# Computed distance to the site's neighbours, density of states near the Fermi level and change in volume per atom across point defects in crystals that contain titanium

This section collects distance to the site's neighbours, density of states near the Fermi level and change in volume per atom for 17 point defects in crystals that contain titanium. The values are results of PBE calculations carried out with CP2K 2026.2.

```
crystal      crystal structure                                             defect  mean distance to neighbours (Å)  DOS within 0.4 eV of the Fermi level (states/eV per atom)  change in volume (%)
Ti3InC                   Pm-3m                                           4.17% Ta                            2.163                                                       0.76                  0.26
Ti2Al5                    R-3m                                              5% Si                            2.859                                                       0.65                 -0.72
TiTaSi2                   R-3m                                           14.3% Zr                            2.656                                                       0.53                  1.03
Ti2InC                P6_3/mmc                                             25% Ag                            3.055                                                       0.51                 -1.46
Ti2PtIrSi4                  Pm  12.5% Hf, +1.5% biaxial strain in the (100) plane                            2.854                                                       0.46                  0.88
Ti3Mo3Si2C4               P3m1                                           16.7% Hf                            2.201                                                       0.45                  1.74
Ti4CN3                    Pmmm                                           16.7% Cl                            2.426                                                       0.45                  8.37
TiSi                      Pnma                                             25% Ge                            2.628                                                       0.43                  2.22
TiSiGe                      P2                                           8.33% Sc                            2.940                                                       0.40                  1.20
Ti2TaSiC2                P-6m2                                              25% W                            2.192                                                       0.40                 -0.15
Ti2GaC                P6_3/mmc                                             25% Pb                            3.089                                                       0.40                  3.82
Zr3HfTi2N6                Amm2                                            16.7% O                            2.293                                                       0.38                  0.20
Hf2Ti3N5                  R-3m                                            6.67% C                            2.219                                                       0.38                  0.54
ZrHf2TiN4                 P2/m                                            6.25% O                            2.354                                                       0.37                  0.31
Ti2Ta3C5                  C2/m                                           11.1% Nb                            2.226                                                       0.30                  0.11
Ti3NbC4                   R-3m                                            6.25% P                            2.359                                                       0.26                  3.07
Hf2TiC3                   P2/m                                             25% Sc                            2.337                                                       0.22                  0.16
```

In this table, the change in volume per atom and the distance to the site's neighbours show no clear relation to each other. Among these crystals, Ti4CN3 with 16.7% Cl has the largest change in volume per atom (8.37 %), while Ti2InC with 25% Ag has the smallest (-1.46 %).